Elastic constant C44 and Drude plasma energy of elemental crystals

We consider 13 elemental crystals. Their elastic constant C44 and Drude plasma energy were calculated at the PBE level with VASP 6.6.1 and are listed in the table.

| crystal | structure | C44 (GPa) | Drude plasma energy (eV) |
|---|---|---|---|
| Os | hcp | 253 | 8.35 |
| Ir | hcp | 97 | 9.06 |
| Cu | fcc | 78 | 8.93 |
| Ti | P6/mmm | 54 | 2.97 |
| Hf | hcp | 54 | 4.16 |
| Ti | hcp | 43 | 3.80 |
| Au | I4/mmm | 30 | 8.74 |
| Zr | hcp | 26 | 3.95 |
| Pb | fcc | 17 | 8.94 |
| Bi | R-3m | 6 | 2.20 |
| Bi | Pm-3m | 5 | 10.83 |
| Li | hcp | 4 | 6.48 |
| Rb | bcc | 2 | 3.74 |

The elastic constant C44 ranges from 2 GPa for Rb to 253 GPa for Os. No systematic connection between the elastic constant C44 and the Drude plasma energy is apparent in these results.